## Results for crystals of space group Imm2: mean nearest-neighbour distance and formation energy

We calculated mean nearest-neighbour distance and formation energy for 14 crystals of space group Imm2 with MACE-MPA-0 in MACE, and the results are collected in the table below. Unlike the other columns, mean atomic mass follows from the chemical formula alone.

\begin{tabular}{lrrr}
\hline
crystal & mean nearest-neighbour distance (Å) & formation energy (eV/atom) & mean atomic mass (u) \\
\hline
Zn2CoTe3 & 2.592 & -0.2407 & 95.42 \\
NbSi4SnC4 & 2.025 & 0.1587 & 37.20 \\
YAlInN3 & 2.196 & -0.7647 & 45.45 \\
Ga3SbAsP & 2.481 & -0.2782 & 72.80 \\
ZrHfTa2NbC5 & 2.251 & -0.7791 & 78.46 \\
Ti3GeO8 & 1.845 & -2.7890 & 28.69 \\
ReMoTe2S2 & 2.513 & -0.5189 & 100.25 \\
La2Al2GaAs & 2.743 & -0.7500 & 79.40 \\
NiIrRuSi6 & 2.396 & -0.4022 & 57.83 \\
MgZn6O7 & 2.000 & -1.7381 & 37.76 \\
ZrTiPb2O6 & 2.045 & -2.5171 & 64.95 \\
ZnCd2SeS2 & 2.455 & -0.6829 & 72.22 \\
LuYIn2O6 & 2.152 & -2.6164 & 58.95 \\
RbK3Te4Se & 3.094 & -0.5783 & 88.01 \\
\hline
\end{tabular}

RbK3Te4Se comes out on top for mean nearest-neighbour distance with 3.094 Å, while Ti3GeO8 sits at the bottom with 1.845 Å. Sorting by mean nearest-neighbour distance mostly sorts by mean atomic mass as well: crystals with a larger mean nearest-neighbour distance generally show a higher mean atomic mass. YAlInN3 and ZrTiPb2O6 are a case where it does not hold. YAlInN3 has 2.196 Å for mean nearest-neighbour distance and ZrTiPb2O6 has 2.045 Å, yet the mean atomic mass of YAlInN3 is lower, at 45.45 u against 64.95 u.